We calculated the band gaps of 8 crystals that contain oxygen with HSE03, using VASP, and the results are listed below. All structures used here were first relaxed with PBEsol. Unlike the other columns, the mean atomic mass is taken from the formula and not from the calculations.

```
crystal,band gap (eV),mean atomic mass (u)
SrTi2GeO6 (P4mm),2.147,35.20
KHfTiBiO6 (F-43m),2.248,57.04
YNbO4 (P-4m2),2.830,40.97
Gd2SeO2 (P-3m1),2.950,85.09
HfTiO4 (P-4m2),3.642,48.39
SnSiO4 (F-43m),4.536,35.13
ZrO2 (Pca2_1),5.262,41.07
ScTaO4 (Pmn2_1),5.460,48.32
```

ScTaO4 comes out on top in band gap, at 5.460 eV, while SrTi2GeO6 sits at the bottom with 2.147 eV. We do not see any clear link between mean atomic mass and band gap for these crystals. The 3 crystals that contain titanium have a mean band gap of 2.679 eV. For the others the mean is 4.208 eV. The mean atomic mass of YNbO4 (40.97 u) is very close to that of ZrO2 (41.07 u). Their band gap, 2.830 eV and 5.262 eV, is clearly different.